Below are the change in volume per atom and distance to the site's neighbours for 8 point defects in crystals that contain ruthenium. I obtained every value from PET-MAD-S 1.6 calculations run in UPET.

| crystal | crystal structure | defect | change in volume (%) | mean distance to neighbours (Å) |
|---|---|---|---|---|
| RuRe | P3m1 | 6.67% Pt | 0.3 | 2.72 |
| NbRu3 | Cu3Au type | 11.1% Zr | 0.5 | 2.78 |
| RuP2 | Pnnm | 6.25% Ge | 0.9 | 2.45 |
| LaRu2P2 | I4/mmm | 10% Ag | 0.9 | 2.49 |
| NiRu | R-3m | 6.25% Pt, −0.8% biaxial strain in the (0001) plane | 0.9 | 2.61 |
| Al4CuRu | R-3m | 25% Zn | 1.1 | 2.59 |
| Al3Cu4Ru3 | Pm | 25% Pd | 3.4 | 2.68 |
| Ti4AlRu5 | P4/mmm | 25% Hf | 3.5 | 2.90 |

In this table, the distance to the site's neighbours and the change in volume per atom show no clear connection. For the 3 entries that contain aluminium, I get a mean change in volume per atom of 2.7 %. The other crystals give a mean of 0.7 %.